## Films that contain nickel: work function and maximum atomic spin moment

Calculations with RPBE in SIESTA gave the work function and maximum atomic spin moment shown here. The set covers 7 films that contain nickel. The crystal structures were relaxed beforehand with PBE.

```
crystal,crystal structure,film,work function (eV),max. spin moment of an atom (μB)
InNi3(111),Cu3Au type,6.5 Å,4.28,0.4
Fe4Ni3(110),C2/m,3.9 Å,4.12,2.9
FeNi(001),Cccm,3.7 Å,3.47,3.1
NiO(001),rock salt,8.4 Å,4.03,1.5
FeCoNi(100),Imm2,4.9 Å,3.76,3.0
Ni2Cu3(10-11),R-3m,8.7 Å,4.14,0.6
Fe3Co2Ni(010),Cmmm,17.5 Å,4.26,3.0
```

A larger maximum atomic spin moment usually goes with a smaller work function in this table. Not all pairs follow the trend. Fe3Co2Ni(010) has a larger maximum atomic spin moment than NiO(001) (3.0 μB vs. 1.5 μB). Its work function is larger, though: 4.26 eV vs. 4.03 eV. Mean maximum atomic spin moment: 3.0 μB for the 4 crystals that contain iron, 0.8 μB for the others.